### Table of density of states near the Fermi level and net spin moment per atom: single layers

Calculated with PBEsol in GPAW, the density of states near the Fermi level and net spin moment per atom of 10 single layers are listed here. Before these calculations, all structures had been relaxed with PBE.

| crystal | DOS within 0.2 eV of the Fermi level (states/eV per atom) | net moment per atom (μB) |
|---|---|---|
| ZrVS4 | 0.6 | 0.167 |
| MnAlGaSe4 | 0.3 | 0.638 |
| Mg3CuCl8 | 0.4 | 0.080 |
| MnPTe3 | 0.5 | 0.856 |
| VMoSe4 | 0.7 | 0.008 |
| Fe2GePbI2 | 0.8 | 0.916 |
| VSn2S6 | 0.4 | 0.111 |
| MnAlGaS4 | 0.3 | 0.632 |
| MnAlGaTe4 | 0.3 | 0.634 |
| Hf2VS6 | 0.5 | 0.111 |

In these data, net spin moment per atom does not follow density of states near the Fermi level in any clear way. Fe2GePbI2 has the largest net spin moment per atom in the table, 0.916 μB. The smallest belongs to VMoSe4, with 0.008 μB.